The table lists the bulk modulus, Young's modulus and Poisson's ratio of 12 crystals of space group Cm that contain nitrogen, calculated with PET-OMAD-S in UPET. The mean atomic mass needs no calculation beyond the formula itself.

```
crystal       bulk modulus (GPa)  Young's modulus (GPa)  mean atomic mass (u)  Poisson's ratio
Zr2Hf3C2N3                236.70                    388                 78.40             0.23
NaLiSi2Ge2N6              149.53                    229                 26.28             0.24
LuScIn2N4                 186.71                    284                 63.20             0.25
Sc3Ga2InN6                192.59                    289                 39.43             0.25
AlGa5N6                   185.01                    261                 38.30             0.26
Sc3AlGaIn3N8              198.39                    277                 43.01             0.27
MgHfAl4N6                 172.50                    222                 32.90             0.29
YScB4N6                   207.35                    266                 21.76             0.29
AlGa2InAs2N2               97.21                    120                 57.39             0.29
Al2In4PN5                 128.40                    142                 51.19             0.32
ScAl2InN4                 158.84                    173                 33.72             0.32
InTlN2                    115.17                    114                 86.80             0.33
```

Where the Young's modulus is higher, the Poisson's ratio is mostly lower. Sc3AlGaIn3N8 and NaLiSi2Ge2N6 go against this: Sc3AlGaIn3N8 has the higher Young's modulus (277 GPa against 229 GPa), yet its Poisson's ratio is higher (0.27 against 0.24). The Poisson's ratio ranges from 0.23 for Zr2Hf3C2N3 to 0.33 for InTlN2.